## Crystals that contain zinc: formation energy and density

Calculations with r2SCAN in VASP 6.6.1 gave the formation energy and density shown here. The table contains 15 crystals that contain zinc.

| crystal | formation energy (eV/atom) | density (g/cm³) |
|---|---|---|
| ZnAl4Ni (I422) | -0.213 | 4.434 |
| Zn3TeS2 (Cmc2_1) | -0.808 | 4.826 |
| CsZnH3 (cubic perovskite) | 0.010 | 4.876 |
| Zn4SiSn3As8 (C2) | -0.233 | 5.301 |
| MgZn2 (P6_3/mmc) | -0.154 | 5.363 |
| ScZn3InO6 (R3m) | -2.147 | 5.430 |
| ZnCu2SiTe4 (Aem2) | -0.172 | 5.659 |
| Zn5CuO6 (P3m1) | -1.463 | 5.695 |
| Zn2Ga5Ge (P3m1) | 0.110 | 5.783 |
| MgZn3O4 (Pm-3m) | -1.930 | 6.115 |
| Zn6Te5Se (Cmmm) | -0.264 | 6.657 |
| NbZn3 (Cu3Au type) | -0.202 | 8.026 |
| ZnCu2 (I4/mmm) | -0.064 | 8.766 |
| ZnNi (CsCl type) | -0.244 | 8.866 |
| MgZnAg6 (P4/mmm) | -0.072 | 9.024 |

The largest value of the formation energy is 0.110 eV/atom, for Zn2Ga5Ge. The smallest is -2.147 eV/atom, for ScZn3InO6. These data show no clear dependence of the formation energy on the density. Zn5CuO6 and Zn2Ga5Ge agree closely in density, with 5.695 g/cm³ and 5.783 g/cm³. They differ clearly in formation energy, with -1.463 eV/atom and 0.110 eV/atom. Split the table by whether the crystals contain oxygen. The 3 that do have a mean formation energy of -1.847 eV/atom. The others average -0.192 eV/atom.